In the following table, 10 point defects in crystals that contain oxygen are compared by their change in volume per atom and density of states near the Fermi level, as calculated with PBEsol in the unnamed code.

| crystal | crystal structure | defect | change in volume (%) | DOS within 0.4 eV of the Fermi level (states/eV per atom) |
|---|---|---|---|---|
| Ba6NO3F2 | C2/m | Cs-doped, cell of 36 atoms | 1.4 | 0.2 |
| InCu3O2 | R-3m | 8.33% Pb | 0.3 | 0.2 |
| CrIn2TeO8 | Cmmm | F-doped, cell of 24 atoms | 0.9 | 0.2 |
| TiW2MoO8 | Cm | 6.25% N | 2.4 | 0.2 |
| CaCu2O3 | Pmmn | Ga-doped, cell of 48 atoms | -0.5 | 0.3 |
| CaCuO2 | P4/mmm | Ag-doped, cell of 32 atoms | 0.3 | 0.3 |
| Nb4O5 | P4_2/nmc | Ti-doped, cell of 36 atoms | -0.6 | 0.4 |
| V3CrO8 | Cmmm | Ta-doped, cell of 24 atoms | 3.0 | 0.4 |
| SrCaIr3O8 | R3m | F-doped, cell of 26 atoms | 0.7 | 0.4 |
| IrO2 | rutile | 25% Se | 2.3 | 0.5 |

Within this set, the change in volume per atom does not follow the density of states near the Fermi level in any recognizable way. A mean change in volume per atom of 0.0 % is found for the 3 crystals that contain copper, against 1.4 % for all others in the table.